Calculated surface energy, density of states near the Fermi level and net spin moment per atom of films with (111) faces

All surface energy, density of states near the Fermi level and net spin moment per atom values for the 10 films with (111) faces below were calculated in the unnamed code at the PBEsol level.

| crystal | crystal structure | film | surface energy (J/m²) | DOS within 0.2 eV of the Fermi level (states/eV per atom) | net moment per atom (μB) |
|---|---|---|---|---|---|
| Rb2OsBr6(111) | Fm-3m | 6.0 Å | 0.07 | 0.6 | 0.22 |
| TmMg3(111) | Cu3Au type | 5.4 Å | 0.74 | 3.1 | 0.31 |
| GdPt3(111) | Cu3Au type | 9.4 Å | 1.75 | 0.9 | 1.78 |
| CoPt3(111) | Cu3Au type | 6.6 Å | 1.97 | 1.5 | 0.77 |
| MnPt3(111) | Cu3Au type | 20.1 Å | 2.01 | 0.9 | 1.07 |
| GaFe3(111) | Cu3Au type | 6.2 Å | 2.22 | 1.2 | 1.72 |
| FeNi3(111) | Cu3Au type | 4.0 Å | 2.37 | 1.1 | 1.17 |
| TiCo3(111) | Cu3Au type | 4.1 Å | 2.61 | 1.2 | 0.72 |
| MnBe3(111) | Cu3Au type | 7.4 Å | 2.74 | 0.5 | 0.01 |
| Co(111) | Fd-3m | 13.2 Å | 2.80 | 1.2 | 1.70 |

The net spin moment per atom and the density of states near the Fermi level show no clear relation to each other in this table. Among the entries, GdPt3(111) has the largest net spin moment per atom at 1.78 μB, while MnBe3(111) has the smallest, at 0.01 μB.